For 15 crystals of space group I-4m2, UPET calculations at the PET-OMAD-S level give the isotopically pure lattice thermal conductivity at 300 K and elastic constant C44 shown below.

| crystal | lattice thermal conductivity at 300 K, single isotopes (W/(m K)) | C44 (GPa) |
|---|---|---|
| AlGa4Sb5 | 23.2 | 35 |
| B3AsN2 | 115.1 | 241 |
| AlGa2N3 | 112.5 | 145 |
| In2BP3 | 13.5 | 41 |
| KLiCdTe2 | 0.6 | 3 |
| KLiMgTe2 | 0.9 | 3 |
| AlIn2As3 | 12.6 | 37 |
| AlIn2P3 | 29.3 | 44 |
| Zn2HgTe2Se | 1.4 | 29 |
| AlGa2P3 | 43.9 | 57 |
| Al2InAsP2 | 23.5 | 45 |
| Al2GaSb3 | 32.5 | 37 |
| Si4GeSn | 29.7 | 46 |
| Mg2CdS3 | 8.8 | 25 |
| AlGa2Sb3 | 28.5 | 36 |

The highest isotopically pure lattice thermal conductivity at 300 K belongs to B3AsN2 (115.1 W/(m K)), the lowest to KLiCdTe2 (0.6 W/(m K)). The isotopically pure lattice thermal conductivity at 300 K is mostly higher where the elastic constant C44 is higher. Against this tendency, the elastic constant C44 of Al2InAsP2 exceeds that of Al2GaSb3 (45 GPa against 37 GPa), while its isotopically pure lattice thermal conductivity at 300 K is lower: 23.5 W/(m K) against 32.5 W/(m K). For the 3 crystals that contain tellurium, the mean isotopically pure lattice thermal conductivity at 300 K comes to 1.0 W/(m K). The remaining crystals give 39.4 W/(m K).